### Effective electron mass and effective hole mass of crystals of 5 elements, calculated values

I computed the effective electron mass and effective hole mass for 6 crystals of 5 elements with GLLB-SC, using GPAW 26.7.0, and collect the results in the following table. I did not relax the structures again, as this had been done beforehand with LDA. I did not calculate the mean atomic mass. It is fixed by the chemical formula alone.

| crystal | structure | electron mass (mₑ) | hole mass (mₑ) | mean atomic mass (u) |
|---|---|---|---|---|
| Cd6Hg2Te6SeS | R3m | 0.066 | 0.2 | 122.02 |
| AlGaIn2As2P2 | Pmm2 | 0.113 | 0.2 | 67.27 |
| ZnCd3TeSe2S | Cm | 0.117 | 0.3 | 90.03 |
| Zn5CdTeSe3S2 | Cm | 0.150 | 0.3 | 72.33 |
| Bi4Sb4Te10SeS | P1 | 0.307 | 0.1 | 135.50 |
| NaLiTaVO6 | R3 | 2.983 | 3.0 | 35.78 |

The effective hole mass is largest for NaLiTaVO6, with 3.0 mₑ, and smallest for Bi4Sb4Te10SeS, with 0.1 mₑ. The mean atomic mass and the effective hole mass tend to move in opposite directions: where the mean atomic mass is higher, the effective hole mass is mostly smaller. Not every pair follows this. For ZnCd3TeSe2S the mean atomic mass is 90.03 u and for AlGaIn2As2P2 it is 67.27 u, so ZnCd3TeSe2S has the higher mean atomic mass, yet the effective hole mass of ZnCd3TeSe2S, 0.3 mₑ, is larger than that of AlGaIn2As2P2, 0.2 mₑ.